## Computed density and volume per atom for elemental crystals

The table below lists the density and volume per atom of 7 elemental crystals, calculated with Stillinger-Weber in LAMMPS.

| crystal | density (g/cm³) | volume per atom (Å³) |
|---|---|---|
| Si (Ia-3) | 2.606 | 17.898 |
| Si (R-3) | 2.591 | 17.997 |
| Si (P6_3/mmc) | 2.329 | 20.023 |
| Si (diamond) | 2.329 | 20.023 |
| Si (C2/m) | 2.207 | 21.128 |
| Si (Cmcm) | 2.111 | 22.096 |
| Si (I-43m) | 2.069 | 22.545 |

With 2.606 g/cm³, the density of Si (Ia-3) is the highest in the table. That of Si (I-43m), 2.069 g/cm³, is the lowest.